### Electron affinity, mean nearest-neighbour distance and ionisation energy across sheets that contain platinum

VASP calculations with rev-vdW-DF2 give the electron affinity, mean nearest-neighbour distance and ionisation energy of the 12 sheets that contain platinum listed here.

| crystal | form | electron affinity (eV) | mean nearest-neighbour distance (Å) | ionisation energy (eV) |
|---|---|---|---|---|
| Pt2SnSe4S2 | single layer | 4.516 | 2.478 | 6.2 |
| PtS2 | single layer | 4.779 | 2.397 | 6.6 |
| Pt2Se3S | 2 layers | 4.912 | 2.470 | 5.3 |
| PtSn3Se8 | 2 layers | 5.161 | 2.613 | 6.0 |
| PtSnSe3S | 2 layers | 5.210 | 2.514 | 5.7 |
| ZnPtO2 | 3 layers | 5.219 | 2.060 | 5.9 |
| PtSnS4 | 2 layers | 5.231 | 2.436 | 6.2 |
| PdPt3S8 | single layer | 5.281 | 2.394 | 6.5 |
| PtSeS | 4 layers | 5.470 | 2.457 | 5.7 |
| PtO2 | 3 layers | 5.829 | 2.046 | 7.2 |
| MnPtS4 | 2 layers | 5.830 | 2.351 | 5.9 |
| NiPtO4 | 2 layers | 7.084 | 1.924 | 7.5 |

PtSn3Se8 has the largest mean nearest-neighbour distance (2.613 Å), NiPtO4 the smallest (1.924 Å). A larger mean nearest-neighbour distance tends to go with a smaller electron affinity. Counter to this, the electron affinity of PtSnSe3S (5.210 eV) is larger than that of PtS2 (4.779 eV), although PtSnSe3S has the larger mean nearest-neighbour distance (2.514 Å against 2.397 Å).